## Calculated mean nearest-neighbour distance and band gap of crystals that contain arsenic

Calculated values of the mean nearest-neighbour distance and band gap are given below for 13 crystals that contain arsenic. They were obtained with r2SCAN, using GPAW 26.7.0. Unlike the other quantities, the mean atomic mass follows from the formula and is not a calculated result.

| crystal | mean nearest-neighbour distance (Å) | band gap (eV) | mean atomic mass (u) |
|---|---|---|---|
| LiAsF6 (R-3) | 1.7864 | 6.44 | 24.48 |
| AlBAsN (R3m) | 1.7957 | 0.61 | 31.68 |
| B12BiSb2As3P6 (Pm) | 2.0354 | 0.70 | 41.37 |
| ZnSiAsP (I2_12_12_1) | 2.3189 | 1.40 | 49.84 |
| Al2AsN (P4/mmm) | 2.3617 | 0.00 | 35.72 |
| Al5BAs6 (P3m1) | 2.3634 | 0.45 | 49.60 |
| RuAs4 (P2_1/c) | 2.4244 | 0.28 | 80.15 |
| MgGeAs2 (P3m1) | 2.4427 | 0.00 | 61.69 |
| Al6SbAs4P (C222) | 2.4491 | 1.55 | 51.19 |
| Al2InAs3 (P3m1) | 2.4827 | 1.38 | 65.59 |
| Ga2In3As5 (C2) | 2.5154 | 0.37 | 85.85 |
| LiMgAs (half-Heusler) | 2.6738 | 1.77 | 35.39 |
| SrPd2As2 (I4/mmm) | 2.7136 | 0.00 | 90.06 |

Crystals with a larger mean nearest-neighbour distance tend to have a higher mean atomic mass as well. The tendency does not hold for LiMgAs and RuAs4. Here LiMgAs has the larger mean nearest-neighbour distance (2.6738 Å, against 2.4244 Å for RuAs4), but its mean atomic mass, 35.39 u, is lower than the 80.15 u found for RuAs4. For RuAs4 and Al6SbAs4P the mean nearest-neighbour distance is practically the same, 2.4244 Å against 2.4491 Å. The mean atomic mass, however, is 80.15 u in the one case and 51.19 u in the other. Among the crystals listed, SrPd2As2 has the largest mean nearest-neighbour distance, at 2.7136 Å, whereas the smallest mean nearest-neighbour distance, 1.7864 Å, belongs to LiAsF6.